# Calculated change in volume per atom and distance to the site's neighbours for point defects in crystals that contain silicon

This table lists the change in volume per atom and distance to the site's neighbours of 13 point defects in crystals that contain silicon. The values were calculated with MACE-MPA-0 in MACE.

```
crystal,crystal structure,defect,change in volume (%),mean distance to neighbours (Å)
Si4SnC5,Cm,"N-doped, cell of 30 atoms",-0.6,1.848
TaSiC2,P3m1,"N-doped, cell of 48 atoms",-0.3,1.992
SiC,P3m1,"Ga-doped, cell of 40 atoms",0.8,2.005
Mg4SiSnO8,F-43m,12.5% P,11.3,2.139
SiGe,P3m1,"B-doped, cell of 24 atoms",-3.4,2.140
Si5Ge3,Cm,"B-doped, cell of 32 atoms",-2.8,2.141
Cu2SiS3,Cc,25% V,1.4,2.284
Si4Ge3C,P-43m,"P-doped, cell of 32 atoms",-1.1,2.348
Si7Ge,P-43m,"P-doped, cell of 32 atoms",-0.8,2.363
SiGe4Sn3,P-43m,12.5% P,-1.4,2.570
WSi2,I4/mmm,10% Cr,-0.3,2.599
WMoSi4,Cmme,4.17% Ge,0.5,2.649
Co3PtSi4,Amm2,"Au-doped, cell of 32 atoms",3.1,2.721
```

The change in volume per atom ranges from -3.4 % for B-doped SiGe to 11.3 % for Mg4SiSnO8 with 12.5% P. In this table, the change in volume per atom and the distance to the site's neighbours are not clearly related.